Results for crystals of space group P2_1/c: formation energy, minimum direct gap and volume per atom

In this round I calculated formation energy, minimum direct gap and volume per atom for 8 crystals of space group P2_1/c using the unnamed plane-wave code with HSE06+D3(BJ), and I list the values here. The mean atomic mass column is taken from the formulas and not from any of the runs.

```
crystal        formation energy (eV/atom)  mean atomic mass (u)  minimum direct gap (eV)  volume per atom (Å³)
ZnH10C10N2F4                      -0.5235                    11                      3.9                 9.791
H3C4O                             -0.1323                     8                      3.8                10.291
H3C4S                              0.0395                    10                      3.5                11.499
H3SeC4                             0.1401                    16                      3.3                11.954
TeH3C4                             0.2329                    22                      2.6                13.005
ZnH10C10Br4N2                     -0.2836                    20                      2.9                13.527
TeH4CN2                           -0.0779                    21                      4.2                14.301
As2TeH4C                           0.5804                    37                      1.9                18.111
```

I find the largest volume per atom for As2TeH4C, at 18.111 Å³, and the smallest volume per atom for ZnH10C10N2F4, at 9.791 Å³. On the whole, a higher mean atomic mass is mostly found in the crystals whose volume per atom is larger. The trend does not hold for H3C4O and ZnH10C10N2F4. Although the volume per atom of H3C4O is larger (10.291 Å³ compared with 9.791 Å³), its mean atomic mass of 8 u is lower than the 11 u of ZnH10C10N2F4. For the 3 entries that contain tellurium, I get a mean volume per atom of 15.139 Å³. The other crystals give a mean of 11.412 Å³.